## Point defects in crystals that contain fluorine and their maximum atomic spin moment and maximum gap near the Fermi level

The following table gives the maximum atomic spin moment and maximum gap near the Fermi level for 10 point defects in crystals that contain fluorine. Every entry is the result of an LAK calculation performed with VASP. The atomic positions and cell shapes are those obtained by an earlier relaxation with PBE.

| crystal | crystal structure | defect | max. spin moment of an atom (μB) | max. gap near the Fermi level (eV) |
|---|---|---|---|---|
| RbBe2BO3F2 | R32 | B vacancy, cell of 35 atoms | 0.773 | 4.2 |
| CsCdF3 | cubic perovskite | Cd vacancy, cell of 34 atoms | 0.119 | 4.5 |
| CaMgF4 | Cmmm | Sb-doped, cell of 24 atoms | 0.360 | 2.4 |
| CdF2 | – | Cd vacancy, sheet, cell of 35 atoms | 0.163 | 4.5 |
| CdPtF6 | R-3 | Ga-doped, cell of 32 atoms | 0.799 | 1.3 |
| AlF3 | ReO3 type | F vacancy, cell of 31 atoms | 0.079 | 5.1 |
| YF3 | ReO3 type | Sn-doped, cell of 32 atoms | 0.457 | 3.8 |
| BePdF6 | R-3 | Cu-doped, cell of 32 atoms | 1.194 | 1.3 |
| GaF3 | R-3c | Fe-doped, cell of 32 atoms | 4.329 | 3.4 |
| KNaTiF6 | F-43m | Ba-doped, cell of 36 atoms | 0.241 | 5.4 |

A larger maximum atomic spin moment goes, in most cases, with a smaller maximum gap near the Fermi level. Consider the B vacancy in RbBe2BO3F2 and Sb-doped CaMgF4. The maximum atomic spin moment is 0.773 μB for the B vacancy in RbBe2BO3F2 and 0.360 μB for Sb-doped CaMgF4, so the B vacancy in RbBe2BO3F2 has the larger maximum atomic spin moment. Its maximum gap near the Fermi level, however, is larger: 4.2 eV, as against 2.4 eV.